# Volume per atom and elastic constant C33 in crystals of space group P3m1, calculated values

We tabulate the volume per atom and elastic constant C33 for 10 crystals of space group P3m1. Every entry was calculated. The method is SevenNet-0, and the program is SevenNet.

```
crystal       volume per atom (Å³)  C33 (GPa)
Hg2BiI                        35.7      45.23
MgHgTeSe                      32.4      65.18
La2LuScO6                     14.5     121.38
InNiAg                        16.5     125.33
InAg2Au                       19.7     128.00
SiGe                          21.9     131.57
Co3Pt2Si3Ge2                  15.3     195.02
Co2RhMo                       13.1     279.02
Al2GaBN4                       9.8     452.80
MnFe2Ni                       10.7     509.93
```

The elastic constant C33 mostly falls as the volume per atom grows. A few crystals may break this pattern. Compare SiGe with La2LuScO6. The volume per atom is larger for SiGe, at 21.9 Å³ against 14.5 Å³. The elastic constant C33 of SiGe, 131.57 GPa, is nevertheless higher than that of La2LuScO6, 121.38 GPa. MnFe2Ni has the highest elastic constant C33 in the table, at 509.93 GPa. Hg2BiI has the lowest, at 45.23 GPa.